None of the values in this table are measured. The band gap, lattice parameter a and density of these 6 crystals with the cubic perovskite structure that contain chlorine come from vdW-DF-cx calculations carried out in SIESTA 5.4.2. One column is not a result of the calculations at all: the mean atomic mass is given by the formula.

| crystal | band gap (eV) | mean atomic mass (u) | a (Å) | density (g/cm³) |
|---|---|---|---|---|
| KHgCl3 | 0.00 | 69.2 | 5.203 | 4.080 |
| CsPbCl3 | 2.03 | 89.3 | 5.666 | 4.075 |
| CsSnCl3 | 0.87 | 71.6 | 5.582 | 3.417 |
| KPbCl3 | 1.88 | 70.5 | 5.575 | 3.380 |
| KCdCl3 | 1.90 | 51.6 | 5.149 | 3.137 |
| KMgCl3 | 4.33 | 34.0 | 5.003 | 2.251 |

Compare band gap and density and you find that the larger the band gap, the lower the density, in most but not all cases. CsPbCl3 and KPbCl3 run against this: CsPbCl3 has the larger band gap (2.03 eV against 1.88 eV), yet its density is higher (4.075 g/cm³ against 3.380 g/cm³). If we sort the table by band gap, KMgCl3 comes out on top with 4.33 eV and KHgCl3 at the bottom with 0.00 eV.